**Ionisation energy, minimum direct gap and electron affinity for a set of films with (11-20) faces**

I calculated ionisation energy, minimum direct gap and electron affinity for 8 films with (11-20) faces with PBEsol, using GPAW. The results are collected in the table below.

| crystal | crystal structure | film | ionisation energy (eV) | minimum direct gap (eV) | electron affinity (eV) |
|---|---|---|---|---|---|
| ZnS(11-20) | P6_3mc | 5.7 Å | 6.17 | 2.7 | 3.481 |
| CdS(11-20) | wurtzite | 4.1 Å | 6.16 | 2.3 | 3.823 |
| Al3B5As2N10(11-20) | – | 7 Å, As at the surface | 5.62 | 2.0 | 3.610 |
| MgZnTe2(11-20) | R3m | 11.0 Å | 5.48 | 1.9 | 3.555 |
| Cd2AsI(11-20) | R3m | 6.7 Å | 5.31 | 1.4 | 3.879 |
| Hg2AsI(11-20) | R3m | 9.0 Å | 5.24 | 1.4 | 3.883 |
| Zn2Si2Sb2AsP(11-20) | – | 8 Å, P at the surface | 4.99 | 0.6 | 4.616 |
| GeTe(11-20) | R3m | 12.5 Å | 4.68 | 0.6 | 4.145 |

The minimum direct gap and the ionisation energy tend to rise together: a larger minimum direct gap usually comes with a higher ionisation energy. The largest value of ionisation energy in this set, 6.17 eV, is that of ZnS(11-20). The smallest, 4.68 eV, is that of GeTe(11-20).